For 8 crystals of four elements, the Young's modulus and Poisson's ratio were calculated with PBE, using SIESTA 5.4.2, and are given below.

```
crystal,structure,Young's modulus (GPa),Poisson's ratio
TiAlIrRu,P4mm,250.1,0.31
MgZnAl4O8,F-43m,241.6,0.28
YScP2O8,I-4m2,164.6,0.31
Na2LiAlF6,Fm-3m,88.7,0.24
Mg4As2BrCl,P2/m,53.8,0.31
Zn2Hg2Te3S,Pmm2,51.9,0.34
Cs2GaTlF6,Fm-3m,40.3,0.33
CaCdGeSe3,P-6,26.6,0.39
```

In most cases, a higher Young's modulus went with a lower Poisson's ratio. TiAlIrRu and Na2LiAlF6 went against this. With a Young's modulus of 250.1 GPa, TiAlIrRu exceeded Na2LiAlF6, at 88.7 GPa, yet the Poisson's ratio of TiAlIrRu was 0.31 and thus higher than the 0.24 of Na2LiAlF6. The Poisson's ratio ranged from 0.24 for Na2LiAlF6 to 0.39 for CaCdGeSe3. These calculations did not establish that all of the crystals can be made. Some of them have been described only on paper.